Computed surface energy, band gap, electron affinity and ionisation energy of films that contain arsenic

The values below were calculated, not measured. They cover surface energy, band gap, electron affinity and ionisation energy for 7 films that contain arsenic and were obtained with PBE in VASP.

```
crystal	crystal structure	film	surface energy (J/m²)	band gap (eV)	electron affinity (eV)	ionisation energy (eV)
Ga2SbAs(11-20)	R3m	8.5 Å	0.44	0.765	4.0	4.7
GaInAs2(010)	Cm	8.4 Å	0.46	0.920	4.0	4.9
Al3B2As3P2(11-20)	R3m	3.7 Å	0.51	1.588	3.9	5.5
Al3Ga2SbAs4(11-20)	R3m	8.2 Å	0.56	0.976	4.1	5.0
Ga4InAs5(100)	Imm2	6.2 Å	0.56	0.424	4.6	5.0
Al3In2As3P2(11-20)	R3m	8.2 Å	0.59	1.293	4.0	5.3
BAsO4(100)	I-4	4.6 Å	1.27	2.732	3.7	6.4
```

On the whole, a higher ionisation energy went with a higher surface energy in this table. Al3B2As3P2(11-20) and Al3Ga2SbAs4(11-20) did not fit the tendency. Al3B2As3P2(11-20) had the higher ionisation energy, 5.5 eV against 5.0 eV, and still the lower surface energy, 0.51 J/m² against 0.56 J/m². A mean surface energy of 0.51 J/m² was found for the 4 crystals that contain gallium, and of 0.79 J/m² for the others.